I calculated the maximum atomic spin moments of 13 crystals of three elements with TM in VASP 6.6.1, and the results are in the table below. I added the mean atomic mass for comparison. It comes from the formula, not from the calculations.

```
crystal            mean atomic mass (u)  max. spin moment of an atom (μB)
Ir3WO8 (Immm)                        74                               0.2
VCuO2 (P6_3/mmc)                     37                               0.4
Ca2VO4 (I4/mmm)                      28                               0.8
VZnO3 (Cmcm)                         33                               1.0
VPb2O4 (I4/mmm)                      76                               1.0
NbCo2Pt (Heusler)                   101                               1.4
NbCo2Ir (Heusler)                   101                               1.6
BaReF6 (R-3m)                        55                               2.5
CaReF6 (R-3m)                        43                               2.5
Fe2RuSn (F-43m)                      83                               2.8
MnCo2Si (Heusler)                    50                               3.0
MnAlNi2 (Heusler)                    50                               3.4
MnAlCu2 (Heusler)                    52                               3.4
```

The 5 crystals that contain oxygen have a mean maximum atomic spin moment of 0.7 μB, the others one of 2.6 μB. Comparing the maximum atomic spin moment with the mean atomic mass, there is no clear relation between them for this set of crystals.